Table of calculated electron affinity and band gap: films that contain oxygen

Listed below are 6 films that contain oxygen together with their electron affinity and band gap. Each value comes from a calculation with HSE06 in the unnamed plane-wave code. Before these calculations, the structures were relaxed with r2SCAN.

```
crystal           crystal structure    film  electron affinity (eV)  band gap (eV)
ZrO2(101)                  P4_2/nmc  11.8 Å                   2.474          5.287
Li2MgZrO4(100)                I-4m2   6.3 Å                   1.518          4.515
NbVO5(010)                       Cm   7.4 Å                   4.622          3.465
Th2CeO6(001)                   Immm   5.8 Å                   1.734          3.113
BaSrCa2Sb2O(100)               I4mm   4.8 Å                   1.500          1.123
Ba2Sr2P2O(100)               I4/mmm   9.6 Å                   1.346          1.111
```

At the upper end of the band gap values is ZrO2(101), with 5.287 eV. At the lower end is Ba2Sr2P2O(100), with 1.111 eV. In most cases, a larger band gap goes together with a larger electron affinity. Compare ZrO2(101) and NbVO5(010): the band gap is larger for ZrO2(101) (5.287 eV as opposed to 3.465 eV), yet the electron affinity of ZrO2(101) is smaller, at 2.474 eV against 4.622 eV.